We report the lattice parameter a and longitudinal speed of sound of 6 crystals of space group P4mm that contain nickel, calculated at the EAM level with LAMMPS.

```json
[
  {"crystal": "Co3Ni3Cu2", "a (Å)": 3.552, "longitudinal speed of sound (km/s)": 5.45},
  {"crystal": "CoNi2Cu", "a (Å)": 2.506, "longitudinal speed of sound (km/s)": 5.44},
  {"crystal": "FeCo2Ni3", "a (Å)": 2.506, "longitudinal speed of sound (km/s)": 5.42},
  {"crystal": "Fe6Co6NiPt", "a (Å)": 2.843, "longitudinal speed of sound (km/s)": 5.35},
  {"crystal": "Fe2Co3Ni3", "a (Å)": 3.549, "longitudinal speed of sound (km/s)": 5.28},
  {"crystal": "FeCo2Ni", "a (Å)": 2.515, "longitudinal speed of sound (km/s)": 5.26}
]
```

No clear trend links the lattice parameter a to the longitudinal speed of sound within this table.